Using UPET 0.3.1 with PET-OMAD-S, we obtained the change in volume per atom and distance to the site's neighbours of 20 point defects in crystals that contain zinc, listed below.

```
crystal        crystal structure                                              defect  change in volume (%)  mean distance to neighbours (Å)
ZnCdSeS                     P3m1                          Br-doped, cell of 36 atoms                   0.5                             2.74
MgZn2Te3                      Cm                                            16.7% Al                  -0.5                             2.64
Sr2ZnBiP                  P2_1/m                          Ge-doped, cell of 30 atoms                  -1.8                             2.44
ZnS                  zinc blende                          Sb-doped, cell of 32 atoms                   2.6                             2.51
TiZnIr2                  Heusler                                               25% W                   1.1                             2.63
Zn2Ge2As3P                    C2                          In-doped, cell of 32 atoms                   1.4                             2.56
ZnSiAs2                    I-42d                          Bi-doped, cell of 32 atoms                   3.1                             2.71
Ba3Zn3P2TeO14               P321                          As-doped, cell of 46 atoms                   1.3                             1.73
MgZn4Te2Se3                   Cm                                            16.7% As                   0.0                             2.40
NbZn3                 Cu3Au type                          Al-doped, cell of 32 atoms                   0.2                             2.75
Zn3HgSe2S2                    Cm                                            8.33% Al                   0.5                             2.34
BaZnAsF                   P4/nmm                                            12.5% Te                   2.2                             2.82
ZnCu                   CsCl type                          Al-doped, cell of 32 atoms                   0.2                             2.52
Mg3Zn5O8                    P3m1                          La-doped, cell of 48 atoms                   2.9                             2.30
MgZnSe2                     R-3m                          In-doped, cell of 28 atoms                   2.1                             2.75
ZnCd2Te3                    Imm2                          Ga-doped, cell of 30 atoms                  -0.7                             2.66
Mg3ZnO4                     Pmm2  16.7% Li, +0.75% biaxial strain in the (010) plane                  -1.4                             2.09
ZnTe                       I-4m2    6.25% I, −1.2% biaxial strain in the (001) plane                   0.7                             2.84
Zn2TeSe                     P3m1                                            12.5% Al                   1.5                             2.57
HgZnTe2                   P6_3mc                                             6.25% P                  -2.5                             2.38
```

In this set, the distance to the site's neighbours spans 1.73 Å (As-doped Ba3Zn3P2TeO14) to 2.84 Å (ZnTe with 6.25% I). Across these crystals, the distance to the site's neighbours gives little guide to the change in volume per atom. On average, the distance to the site's neighbours is 2.04 Å for the 3 crystals that contain oxygen and 2.60 Å for the others. Bi-doped ZnSiAs2 and Al-doped NbZn3 have nearly the same distance to the site's neighbours (2.71 Å and 2.75 Å) but clearly different changes in volume per atom (3.1 % and 0.2 %).